# Point defects in crystals that contain hafnium: defect formation energy and maximum gap near the Fermi level

Listed here are 8 point defects in crystals that contain hafnium with their defect formation energy and maximum gap near the Fermi level. All values were calculated with PBEsol in the unnamed code.

| crystal | crystal structure | defect | defect formation energy (eV) | max. gap near the Fermi level (eV) |
|---|---|---|---|---|
| ZrHf2TiO8 | P-42m | Hf vacancy, cell of 47 atoms | 16.47 | 3.099 |
| HfTiO4 | P2_1 | O vacancy (site 1 of 4), cell of 23 atoms | 5.65 | 2.319 |
| Ca4ZrHf3S12 | Pm | S vacancy (site 10 of 12), cell of 39 atoms | 3.18 | 0.464 |
| SrHfO3 | Pnma | H interstitial, cell of 41 atoms | 2.76 | 4.253 |
| HfO2 | P2_1/c | O vacancy (4-fold site), cell of 23 atoms | 1.04 | 2.182 |
| ZrHfGeSnO8 | I-4 | Li interstitial, cell of 25 atoms | 0.63 | 2.912 |
| ZrHfSO3 | Pmm2 | Zr interstitial, cell of 25 atoms | 0.24 | 1.213 |
| ZrHfTi2O8 | Pm | Zr-on-Ti antisite (site 1 of 2), cell of 24 atoms | −0.76 | 3.226 |

Of all entries, the Hf vacancy in ZrHf2TiO8 has the highest defect formation energy (16.47 eV) and the Zr-on-Ti antisite in ZrHfTi2O8 the lowest (−0.76 eV). Between maximum gap near the Fermi level and defect formation energy, the table shows no evident trend. The 3 crystals that contain titanium have a mean defect formation energy of 7.12 eV, while the others average 1.57 eV. Only neutral defects are considered. The energies take the pure elements as the source and sink of exchanged atoms.